# Crystals of space group Cm: mean nearest-neighbour distance and formation energy

We calculate the mean nearest-neighbour distance and formation energy of 13 crystals of space group Cm. We use PBE+D3 and run the calculations in CP2K. The table below shows the results. Mean atomic mass is a property of the formula. It is not an output of the calculations.

| crystal | mean atomic mass (u) | mean nearest-neighbour distance (Å) | formation energy (eV/atom) |
|---|---|---|---|
| Cd4B3SbO10 | 42.4 | 1.668 | -1.689 |
| ZnCdSn2O6 | 51.1 | 2.050 | -1.373 |
| AlGa6InAs6P2 | 67.0 | 2.442 | -0.375 |
| Al2InAs2P | 58.3 | 2.444 | -0.451 |
| MgZnSe2 | 61.9 | 2.494 | -0.945 |
| Al7InSb4As2P2 | 62.7 | 2.499 | -0.307 |
| AlGa2InSe6 | 75.5 | 2.520 | -0.540 |
| Zn3CdHg2Se6 | 98.6 | 2.521 | -0.483 |
| Zn2Cd2Te3S | 96.3 | 2.571 | -0.573 |
| In2AsP | 83.9 | 2.592 | -0.227 |
| Sn4SeS7 | 64.9 | 2.617 | -0.421 |
| BiSb3Te5Se | 129.1 | 3.038 | -0.190 |
| Ba3SrHg2Bi4 | 173.7 | 3.219 | -0.709 |

Cd4B3SbO10 shows the smallest mean nearest-neighbour distance, 1.668 Å. Ba3SrHg2Bi4 shows the largest, 3.219 Å. The mean atomic mass and the mean nearest-neighbour distance tend to rise together. A higher mean atomic mass usually goes with a larger mean nearest-neighbour distance. An exception is Zn3CdHg2Se6 against Sn4SeS7: Zn3CdHg2Se6 has the higher mean atomic mass of the two (98.6 u against 64.9 u), yet its mean nearest-neighbour distance of 2.521 Å is smaller than that of Sn4SeS7 (2.617 Å).